This table lists the density, lattice parameter a and c-axis Drude plasma energy of 8 crystals of space group R-3m that contain platinum. The values were calculated with PBE in VASP. The mean atomic mass column was not calculated. It comes from the formula of each crystal.

```
crystal  density (g/cm³)  a (Å)  c-axis Drude plasma energy (eV)  mean atomic mass (u)
CoPtSe2             9.32  3.386                            3.084                   103
Co2PtRh            13.03  2.674                            4.808                   104
CuPt               15.33  2.742                            5.383                   129
NiPt               15.53  2.717                            5.560                   127
Ni2PdPt            12.92  2.706                            5.773                   105
FeNi2Pt            12.12  2.642                            4.853                    92
PdPt               16.23  2.789                            6.871                   151
CoNi2Pt            12.43  2.623                            5.153                    93
```

Among these crystals, the c-axis Drude plasma energy is highest for PdPt, with 6.871 eV. It is lowest for CoPtSe2, with 3.084 eV. The columns for density and c-axis Drude plasma energy show a trend. The c-axis Drude plasma energy mostly increases as the density increases. One exception can be seen when Co2PtRh is compared with CoNi2Pt. Co2PtRh has the higher density, 13.03 g/cm³ against 12.43 g/cm³. But its c-axis Drude plasma energy is lower, 4.808 eV against 5.153 eV. CuPt and Ni2PdPt are another exception. CuPt has the higher density, with 15.33 g/cm³ against 12.92 g/cm³. Still, its c-axis Drude plasma energy of 5.383 eV is lower than the 5.773 eV of Ni2PdPt. I split the table into two groups. The 3 crystals that contain cobalt have a mean c-axis Drude plasma energy of 4.348 eV. For the rest, the mean is 5.688 eV.